For 11 crystals of three elements I calculated the band gaps with evGW@r2SCAN, running the calculations in VASP. The results are in the table that follows. The geometries were fixed in advance by a relaxation with r2SCAN, and these calculations used them as they were. I did not calculate the mean atomic mass. It comes directly from the chemical formula.

```
crystal   structure  mean atomic mass (u)  band gap (eV)
Hg3PbS4       P-43m                   117           1.43
ZnHgSe2      Pmn2_1                   106           0.63
Hf3GeO8        Pmmm                    61           4.08
Al3SbAs2      I-4m2                    59           2.09
TiSnS4        P-4m2                    49           1.85
CaWO4        I4_1/a                    48           7.09
K3AsS4        I-42m                    40           5.42
BaTiF6         R-3m                    37          10.79
Nb2MoO8        Cmm2                    37           3.02
LiNbO2     P6_3/mmc                    33           2.72
ZnSiO3          R-3                    28           7.39
```

Of all the crystals here, BaTiF6 has the largest band gap (10.79 eV), while ZnHgSe2 has the smallest (0.63 eV). Crystals with a higher mean atomic mass mostly have a smaller band gap. The tendency does not hold for CaWO4 and LiNbO2. The mean atomic mass of CaWO4 is 48 u and that of LiNbO2 is 33 u, but the band gap of CaWO4, 7.09 eV, is larger than the 2.72 eV of LiNbO2.